# Calculated gap between filled and empty levels and maximum atomic spin moment of point defects in crystals that contain tin

Unnamed-code calculations at the r2SCAN+rVV10 level gave the gap between filled and empty levels and maximum atomic spin moment of 6 point defects in crystals that contain tin shown in the table. The crystal structures had been relaxed with PBEsol before these calculations.

```
crystal	crystal structure	defect	gap between filled and empty levels (eV)	max. spin moment of an atom (μB)
Si2GeSnO8	C2	Fe-doped, cell of 48 atoms	1.024	2.95
Sn3PbO4	–	Sn vacancy (site 1 of 2), sheet, cell of 31 atoms	0.588	0.11
ZnSi2SnO7	C2	Sb-doped, cell of 33 atoms	0.018	0.16
ZrHfGeSnO8	I-4	Al-doped, cell of 48 atoms	0.000	0.11
Mg4Si2GeSnN8	P1	Mg vacancy (site 2 of 4), cell of 31 atoms	0.000	0.39
SiGeSnN4	Cm	Ge vacancy (6-fold site), cell of 27 atoms	0.000	0.50
```

Comparing the gap between filled and empty levels with the maximum atomic spin moment for these crystals gives no clear relation.